Films with (010) faces and their surface energy, work function and maximum atomic spin moment

The following table gathers calculated surface energy, work function and maximum atomic spin moment for 8 films with (010) faces. The calculations were performed in SIESTA 5.4.2 at the PBE level.

| crystal | crystal structure | film | surface energy (J/m²) | work function (eV) | max. spin moment of an atom (μB) |
|---|---|---|---|---|---|
| TiAl2CoPt2(010) | Amm2 | 3.9 Å | 1.91 | 3.61 | 0.0 |
| CoAs(010) | Pnma | 3.5 Å | 0.68 | 4.87 | 0.0 |
| TiVO4(010) | Pmn2_1 | 7.4 Å | 0.48 | 4.77 | 1.1 |
| TaVO4(010) | Cmmm | 13.5 Å | 0.53 | 4.79 | 1.8 |
| CoNi2Pd(010) | C2/m | 7.8 Å | 2.26 | 4.10 | 2.1 |
| FeCoB(010) | Ima2 | 5.0 Å | 3.38 | 3.32 | 2.8 |
| Fe3Co(010) | Cmmm | 8.1 Å | 2.60 | 4.57 | 2.8 |
| Fe3CoNiPt(010) | Amm2 | 7.4 Å | 2.55 | 4.27 | 3.1 |

- In most cases, the crystal with the larger maximum atomic spin moment of a given pair is also the one with the higher surface energy.
- Compare TaVO4(010) with TiAl2CoPt2(010): the maximum atomic spin moment is larger for TaVO4(010) (1.8 μB, against 0.0 μB), whereas the surface energy is lower (0.53 J/m², against 1.91 J/m²).
- A mean maximum atomic spin moment of 2.9 μB is found for the 3 crystals that contain iron, and one of 1.0 μB for the remaining crystals.